Calculated band gap and effective electron mass of crystals that contain nitrogen

This table gives band gap and effective electron mass for 11 crystals that contain nitrogen, all values calculated with PBEsol in GPAW. Structural relaxation preceded the calculations and was done with LDA.

```
crystal        structure  band gap (eV)  electron mass (mₑ)
InBN2               P3m1          0.374               0.143
ScInN2              P3m1          1.149               0.197
Y6ScInN8            C2/m          0.434               0.258
YScAl2N4            P2/m          0.503               0.328
YScGaN3             Imm2          0.836               0.332
Y2ScAlGaIn3N8         Cm          1.263               0.374
YScInN3             Imm2          1.126               0.380
RbKH4N2               Pm          2.251               0.404
Sc2AlInN4           Pmm2          1.167               0.525
H4NF              P6_3mc          6.548               0.547
ScInN2              R-3m          1.846               0.707
```

Effective electron mass and band gap tend to rise together, a larger effective electron mass mostly going with a larger band gap. Although the effective electron mass of YScAl2N4 is larger than that of ScInN2 (P3m1) (0.328 mₑ against 0.197 mₑ), its band gap is smaller (0.503 eV against 1.149 eV).

Averaged over the 8 crystals that contain scandium, the band gap is 1.040 eV, compared with 3.058 eV for the rest. H4NF has the largest band gap in the table, at 6.548 eV, and InBN2 the smallest, at 0.374 eV.

Calculated with PBEsol, band gaps usually fall below the measured values. Some of these crystals exist only on paper, and calculations of this kind cannot show whether all of them can be made.